### Table of density of states near the Fermi level and work function for films with (010) faces that contain arsenic

The table lists the calculated density of states near the Fermi level and work function of 12 films with (010) faces that contain arsenic. All values were obtained with PBE in VASP.

| crystal | crystal structure | film | DOS within 0.2 eV of the Fermi level (states/eV per atom) | work function (eV) |
|---|---|---|---|---|
| NbMoAs2(010) | P2_1/m | 6.9 Å | 0.66 | 4.3 |
| CrAs(010) | – | 7 Å, As at the surface | 0.72 | 4.8 |
| Cr2SbAs(010) | – | 7 Å, Sb at the surface | 0.69 | 4.8 |
| Nb2AsP(010) | Imm2 | 5.2 Å | 0.94 | 4.4 |
| Cr2AsP(010) | – | 7 Å, P at the surface | 0.73 | 4.6 |
| TaNbAsP(010) | Imm2 | 10.3 Å | 0.56 | 4.6 |
| AlNi2As(010) | Pmc2_1 | 11.4 Å | 0.51 | 4.7 |
| Mo2AsP(010) | Pmc2_1 | 6.4 Å | 0.69 | 3.4 |
| Ru2AsP(010) | Pmc2_1 | 6.5 Å | 0.60 | 4.2 |
| Ga2As(010) | – | 12 Å, As at the surface | 0.39 | 4.6 |
| TiAlAs(010) | Fdd2 | 11.1 Å | 0.70 | 3.8 |
| CoRhAs(010) | Pnma | 5.7 Å | 1.03 | 4.8 |

No consistent trend connects the work function with the density of states near the Fermi level here. Splitting the table gives 3 crystals that contain chromium, with a mean work function of 4.7 eV. The other crystals average 4.3 eV.